Crystals that contain oxygen: density, band gap and mean nearest-neighbour distance

I ran 9 crystals that contain oxygen through SIESTA 5.4.2 at the PW91 level. The table gives their density, band gap and mean nearest-neighbour distance. I didn't calculate the mean atomic mass. It's taken from the formula of each crystal.

| crystal | structure | mean atomic mass (u) | density (g/cm³) | band gap (eV) | mean nearest-neighbour distance (Å) |
|---|---|---|---|---|---|
| BaSrZrHfO6 | Pmmm | 59.1 | 6.7 | 3.3 | 2.260 |
| ZnCdO2 | Pmc2_1 | 52.4 | 6.1 | 0.2 | 2.041 |
| NaLaTi2O6 | P4/mmm | 35.4 | 4.9 | 1.9 | 2.100 |
| NiO | R-3m | 37.3 | 6.8 | 1.0 | 2.094 |
| VGaO4 | Cmmm | 30.8 | 5.0 | 0.4 | 1.896 |
| SrHf2PbO6 | P4/mmm | 74.8 | 8.7 | 3.1 | 2.242 |
| SnO2 | P6_222 | 50.2 | 3.6 | 1.6 | 1.983 |
| TiSiO4 | F-43m | 23.3 | 1.8 | 4.0 | 1.670 |
| Sr2NbRuO6 | P4/mmm | 46.5 | 5.9 | 0.0 | 2.140 |

Of all these crystals, BaSrZrHfO6 has the largest mean nearest-neighbour distance and TiSiO4 the smallest. The values are 2.260 Å and 1.670 Å. If you sort by mean atomic mass, the mean nearest-neighbour distance mostly rises along with it. A higher mean atomic mass tends to mean a larger mean nearest-neighbour distance. Compare SnO2 with NaLaTi2O6. SnO2 has a higher mean atomic mass (50.2 u against 35.4 u). Its mean nearest-neighbour distance, though, is smaller: 1.983 Å against 2.100 Å.